### Crystals that contain tellurium compared by band gaps

These 11 crystals that contain tellurium are listed with their band gaps, which we calculated with SCAN in GPAW. Before these calculations, the structures had been relaxed with PBE. The formula alone gives the mean atomic mass. It does not depend on the calculations.

| crystal | mean atomic mass (u) | band gap (eV) |
|---|---|---|
| Mg2Zn2TeSeS2 (Pm) | 56.26 | 1.48 |
| Ba2ZnTeO6 (Fm-3m) | 56.36 | 0.93 |
| BeTe (wurtzite) | 68.31 | 2.50 |
| MnCrTe2 (R3m) | 90.53 | 0.00 |
| MgCd3Te2Se2 (P3m1) | 96.83 | 0.77 |
| AlAgTe2 (I-42d) | 97.51 | 1.36 |
| ZnCd3Te2Se2 (P3m1) | 101.97 | 0.33 |
| Cd2TeSe (P3m1) | 107.85 | 0.47 |
| YTe (WC type) | 108.25 | 0.00 |
| ZrTe (WC type) | 109.41 | 0.00 |
| Pt3Sn2TeS (R3m) | 140.33 | 0.00 |

A larger band gap usually comes with a lower mean atomic mass here, with some exceptions. The trend fails for Cd2TeSe and MnCrTe2. Cd2TeSe leads in band gap, 0.47 eV to 0.00 eV, and yet its mean atomic mass of 107.85 u is higher than the 90.53 u of MnCrTe2.